**Nickel-doped crystals: distance to the site's neighbours and change in volume per atom**

This table collects calculated distance to the site's neighbours and change in volume per atom for 7 nickel-doped crystals, obtained with CHGNet 0.3.0 in the chgnet package.

<table>
<tr><th>crystal</th><th>crystal structure</th><th>defect</th><th>mean distance to neighbours (Å)</th><th>change in volume (%)</th></tr>
<tr><td>LiOsO3</td><td>R-3c</td><td>Ni-doped, cell of 40 atoms</td><td>1.92</td><td>0.902</td></tr>
<tr><td>Li2NbSbO6</td><td>R3</td><td>Ni-doped, cell of 40 atoms</td><td>2.12</td><td>0.591</td></tr>
<tr><td>Fe3O4</td><td>Fd-3m</td><td>Ni-doped, cell of 28 atoms</td><td>2.01</td><td>1.234</td></tr>
<tr><td>MgZnO2</td><td>Pmn2_1</td><td>Ni-doped, cell of 32 atoms</td><td>2.02</td><td>0.063</td></tr>
<tr><td>ZnO</td><td>zinc blende</td><td>Ni-doped, cell of 54 atoms</td><td>2.02</td><td>0.046</td></tr>
<tr><td>Sr2TiMnO6</td><td>Fm-3m</td><td>Ni-doped, cell of 40 atoms</td><td>2.00</td><td>0.732</td></tr>
<tr><td>BiFeO3</td><td>R3c</td><td>Ni-doped, cell of 30 atoms</td><td>2.10</td><td>−0.468</td></tr>
</table>

As a tendency, the change in volume per atom decreases as the distance to the site's neighbours increases, so crystals with a larger distance to the site's neighbours mostly show a smaller change in volume per atom. Ni-doped Li2NbSbO6 and Ni-doped ZnO break the pattern. The distance to the site's neighbours is 2.12 Å for Ni-doped Li2NbSbO6 and 2.02 Å for Ni-doped ZnO, yet the change in volume per atom of Ni-doped Li2NbSbO6, 0.591 %, is larger than the 0.046 % of Ni-doped ZnO. Ni-doped Li2NbSbO6 has the largest distance to the site's neighbours in the table, 2.12 Å, and Ni-doped LiOsO3 has the smallest, 1.92 Å.